# Density, formation energy and volume per atom for a set of crystals that contain tin

Values: density, formation energy and volume per atom of 8 crystals that contain tin, obtained from SevenNet-l3i5 calculations run in SevenNet. The mean atomic mass follows directly from the formula.

```
crystal      structure  density (g/cm³)  formation energy (eV/atom)  volume per atom (Å³)  mean atomic mass (u)
ZnSnAs2          P-4m2             5.24                     −0.1913                 26.44                    83
Ba3Nb2SnO9       P-3m1             5.91                     −2.5542                 16.12                    57
Sr4Li4AlSn3       P3m1             3.66                     −0.4316                 28.76                    63
TiSiSn2O8         Immm             5.59                     −2.1386                 10.93                    37
Zn4SiSnO8        F-43m             5.73                     −1.6360                 11.11                    38
Mg4SnTe2S3        I4mm             4.10                     −0.9201                 22.99                    57
Ba2ZrSnO6       P4/mmm             6.42                     −2.7258                 15.02                    58
Ti3SnPb2O9      P4/mmm             7.28                     −2.2505                 12.48                    55
```

At the extremes of volume per atom stand Sr4Li4AlSn3 with 28.76 Å³ and TiSiSn2O8 with 10.93 Å³. Broadly, volume per atom and mean atomic mass rise together, so a larger volume per atom usually means a higher mean atomic mass. Mg4SnTe2S3 goes against this: its volume per atom is larger than that of Ba2ZrSnO6 (22.99 Å³ against 15.02 Å³), yet its mean atomic mass is lower (57 u against 58 u). For the 5 crystals that contain oxygen, the volume per atom averages 13.13 Å³. For the others it averages 26.06 Å³.